Using VASP with PBEsol, we computed the band gap, mean nearest-neighbour distance, ionisation energy and electron affinity of 7 films that contain titanium. The table summarizes the results.

```
crystal,crystal structure,film,band gap (eV),mean nearest-neighbour distance (Å),ionisation energy (eV),electron affinity (eV)
TiSnSe4(110),Imma,5.2 Å,0.431,2.48,5.588,5.2
TiSiO4(010),Cmmm,6.3 Å,1.414,1.79,7.784,6.4
TiO2(001),I4_1/amd,4.8 Å,1.795,1.92,6.168,4.4
TiSnO4(010),Cmmm,6.7 Å,2.338,1.95,7.553,5.2
HfTiO4(100),Pmma,7.8 Å,2.391,1.91,6.795,4.4
SrCaTi2O6(100),I-42m,8.1 Å,2.453,1.98,6.206,3.8
ZrTiO4(100),I-4m2,7.8 Å,2.975,1.91,6.824,3.8
```

In this set, the band gap is largest for ZrTiO4(100) (2.975 eV) and smallest for TiSnSe4(110) (0.431 eV). Broadly, a larger band gap goes with a smaller electron affinity in this set. Compare TiSiO4(010) and TiSnSe4(110): TiSiO4(010) has the larger band gap, 1.414 eV against 0.431 eV, yet its electron affinity of 6.4 eV is larger than the 5.2 eV found for TiSnSe4(110).